The minimum optical phonon frequency, Debye temperature, density and Poisson's ratio of 12 crystals that contain calcium were calculated with PET-OMAD-S. The program was UPET 0.3.1. The results are in the table.

| crystal | min. optical phonon at Γ (cm⁻¹) | elastic Debye temperature (K) | density (g/cm³) | Poisson's ratio |
|---|---|---|---|---|
| CaTl3 (Cu3Au type) | 51.98 | 138.86 | 10.0 | 0.31 |
| CaRu4Sn6 (I-42m) | 74.55 | 330.12 | 8.4 | 0.28 |
| CaWO3 (cubic perovskite) | −89.32 | 337.30 | 7.4 | 0.41 |
| Ca2Mg4Bi3P (P3m1) | 43.11 | 239.53 | 5.1 | 0.24 |
| CaRu2P2 (I4/mmm) | 163.58 | 464.91 | 6.5 | 0.21 |
| CaMgSi (P4/nmm) | 140.99 | 474.60 | 2.3 | 0.19 |
| BaCaMg4As4 (P2/m) | 82.29 | 328.38 | 3.8 | 0.22 |
| Ca2AsI (R-3m) | 58.92 | 236.78 | 3.9 | 0.23 |
| CaTl2Sn (P4/mmm) | 50.47 | 150.01 | 8.9 | 0.33 |
| Ca2CdPd2 (Immm) | 67.61 | 242.56 | 6.1 | 0.33 |
| Ca4As2O (I4/mmm) | 103.49 | 409.74 | 3.5 | 0.21 |
| CaSnBi2 (P4/mmm) | 55.36 | 141.22 | 8.4 | 0.36 |

As a rule, the minimum optical phonon frequency is lower in the crystals whose Poisson's ratio is higher. The rule is not strict. Compare Ca2CdPd2 and Ca2Mg4Bi3P. The Poisson's ratio is higher for Ca2CdPd2, 0.33 against 0.24. Still, the minimum optical phonon frequency of Ca2CdPd2 is higher, 67.61 cm⁻¹ against 43.11 cm⁻¹. On average, the Poisson's ratio is 0.22 for the crystals that contain magnesium, of which there are 3. It is 0.30 for the rest. Negative entries in the phonon table are not negative frequencies. They stand for imaginary frequencies. An imaginary frequency shows that the structure is not stable in this form.